## Band gap, volume per atom and density of states near the Fermi level of crystals of two elements

Calculations with vdW-DF2 in SIESTA provide the band gap, volume per atom and density of states near the Fermi level of 8 crystals of two elements, which are given in the table below.

```
crystal,structure,band gap (eV),volume per atom (Å³),DOS within 0.2 eV of the Fermi level (states/eV per atom)
NaHg2,P6/mmm,0.0,26.523,0.3
Li3Ag,Fm-3m,0.0,16.776,0.4
V2N,I4_1/amd,0.0,11.063,0.6
Zr2Cu,I4/mmm,0.0,20.408,0.7
Li3Zn,Fm-3m,0.0,15.910,0.5
Li3Cd,Fm-3m,0.0,18.029,0.5
TaCu,R-3m,0.0,16.542,0.8
Li3Au,Fm-3m,0.0,15.875,0.3
```

The density of states near the Fermi level does not follow the volume per atom in any evident way here. The volume per atom of Li3Ag, 16.776 Å³, lies close to that of TaCu, 16.542 Å³. The density of states near the Fermi level, however, is 0.4 states/eV per atom for Li3Ag and 0.8 states/eV per atom for TaCu.